**Table of gap between filled and empty levels and maximum shift of a host atom for point defects in crystals that contain zirconium**

The following table holds the gap between filled and empty levels and maximum shift of a host atom of 13 point defects in crystals that contain zirconium. Each value was obtained from an r2SCAN+D3(BJ) calculation in the unnamed plane-wave code.

| crystal | crystal structure | defect | gap between filled and empty levels (eV) | max. shift of a host atom (Å) |
|---|---|---|---|---|
| ZrSiC2 | R3m | Si interstitial, cell of 65 atoms | 0.000 | 0.2 |
| ZrHfSn4Se4S8 | Cm | Sn interstitial, cell of 37 atoms | 0.000 | 0.3 |
| ZrSnSe2S2 | P3m1 | Sn-on-Se antisite (next to 3 Sn), cell of 24 atoms | 0.000 | 0.1 |
| Zr2TiSe4S2 | P3m1 | F interstitial, cell of 37 atoms | 0.000 | 0.4 |
| ZrTiSe2S2 | P3m1 | Zr vacancy, cell of 23 atoms | 0.467 | 1.1 |
| ZrI2Cl2 | P2/c | Cl vacancy, cell of 29 atoms | 0.530 | 0.3 |
| ZrTiS4 | P-3m1 | Zr-on-Ti antisite, cell of 24 atoms | 0.548 | 0.1 |
| Zr2Hf3Se7S3 | P3m1 | Se-on-S antisite (site 3 of 3), cell of 45 atoms | 0.556 | 0.1 |
| ZrSeS | P3m1 | S-on-Se antisite (site 2 of 3), cell of 36 atoms | 0.562 | 0.0 |
| Ba2ZrSnO6 | P4/mmm | O vacancy (next to 2 Zr), cell of 29 atoms | 0.684 | 0.0 |
| Zr3Se4S2 | P-3m1 | Se-on-Zr antisite (next to 6 Se), cell of 36 atoms | 0.742 | 0.0 |
| Zr2SeS3 | P3m1 | Se-on-S antisite (site 3 of 3), cell of 54 atoms | 0.828 | 0.0 |
| ZrHf3S8 | C2/m | Zr-on-Hf antisite (site 1 of 2), cell of 24 atoms | 1.203 | 0.0 |

The maximum shift of a host atom and the gap between filled and empty levels broadly run in opposite directions. The tendency does not hold for the Cl vacancy in ZrI2Cl2 and the Sn-on-Se antisite in ZrSnSe2S2. Although the maximum shift of a host atom is larger for the Cl vacancy in ZrI2Cl2, at 0.3 Å compared with 0.1 Å, its gap between filled and empty levels of 0.530 eV is larger than the 0.000 eV of the Sn-on-Se antisite in ZrSnSe2S2.